### Calculated density and volume per atom for crystals of space group P6/mmm that contain iodine

For 14 crystals of space group P6/mmm that contain iodine, density and volume per atom were computed with PBE, using the unnamed code, and are collected below. The mean atomic mass is not a calculated result but follows directly from the formula.

| crystal | density (g/cm³) | mean atomic mass (u) | volume per atom (Å³) |
|---|---|---|---|
| TaI | 9.8 | 153.93 | 25.95 |
| InAg2I3 | 3.4 | 118.54 | 57.42 |
| KBe4I | 2.8 | 33.67 | 20.30 |
| SrAgI3 | 3.5 | 115.24 | 53.91 |
| NaAg2I3 | 4.6 | 103.24 | 37.52 |
| PbI3 | 5.6 | 146.98 | 43.51 |
| Ge5I3 | 2.7 | 92.98 | 56.52 |
| Cs5I2 | 2.2 | 131.19 | 97.70 |
| Ca2SeI2 | 2.8 | 82.59 | 48.37 |
| SbTe2I | 5.2 | 125.97 | 40.49 |
| W2I | 13.7 | 164.86 | 19.95 |
| Fe2I | 7.2 | 79.53 | 18.42 |
| ScI2Cl | 3.1 | 83.55 | 44.75 |
| KI2 | 3.5 | 97.63 | 45.92 |

- Set side by side, density and volume per atom mostly run against each other, a higher density going with a smaller volume per atom.
- An exception is SrAgI3 against KBe4I. Its density is higher (3.5 g/cm³ against 2.8 g/cm³), yet its volume per atom is larger (53.91 Å³ against 20.30 Å³).
- For SrAgI3 the volume per atom is larger, yet the density is higher than for KBe4I. Mean atomic mass settles it: 115.24 u for SrAgI3 against 33.67 u for KBe4I, and density is mass over volume per atom.
- Of all entries, Cs5I2 comes out with the largest volume per atom (97.70 Å³) and Fe2I with the smallest volume per atom (18.42 Å³).